Calculations with Stillinger-Weber in LAMMPS gave the elastic constant C44, elastic constant C33, Poisson's ratio and transverse speed of sound listed here for 16 crystals that contain mercury.

```
crystal	C44 (GPa)	C33 (GPa)	Poisson's ratio	transverse speed of sound (km/s)
Cd5Hg2TeS6 (R3m)	29	109.1	0.28	2.3
Cd4Hg2Se3S3 (P3m1)	27	104.3	0.28	2.2
Zn2HgS3 (I-4m2)	21	100.5	0.37	2.0
HgCdSe2 (P-4m2)	29	78.3	0.30	1.9
Zn4Hg2Te3Se3 (P3m1)	20	94.0	0.33	1.8
ZnHg3Se2S2 (P3m1)	22	104.6	0.34	1.8
Hg5SeS4 (R3m)	21	101.7	0.34	1.7
Zn2CdHgTe4 (I-4)	23	68.5	0.33	1.7
ZnHg2Se3 (I-4m2)	23	76.5	0.33	1.7
Zn2HgTe3 (P3m1)	15	72.9	0.34	1.7
Hg6TeSe4S (P3m1)	17	82.2	0.34	1.5
Hg5TeSe4 (I-4m2)	21	67.1	0.34	1.4
Hg3TeSe2 (P6_3mc)	15	75.5	0.34	1.4
Hg3TeSe2 (P3m1)	15	75.5	0.34	1.4
Hg2TeSe (P3m1)	15	72.7	0.34	1.4
Hg4Te3Se (R3m)	14	69.0	0.35	1.4
```

Across the table, the elastic constant C33 tends to be higher in crystals whose transverse speed of sound is higher. Zn2CdHgTe4 departs from this pattern relative to Hg3TeSe2 (P6_3mc). Its transverse speed of sound is higher, 1.7 km/s against 1.4 km/s, while its elastic constant C33 is lower, 68.5 GPa against 75.5 GPa. The mean elastic constant C33 is 100.4 GPa for the 6 crystals that contain sulfur and 75.0 GPa for the others. Cd5Hg2TeS6 has the highest elastic constant C33, 109.1 GPa, while Hg5TeSe4 has the lowest, 67.1 GPa.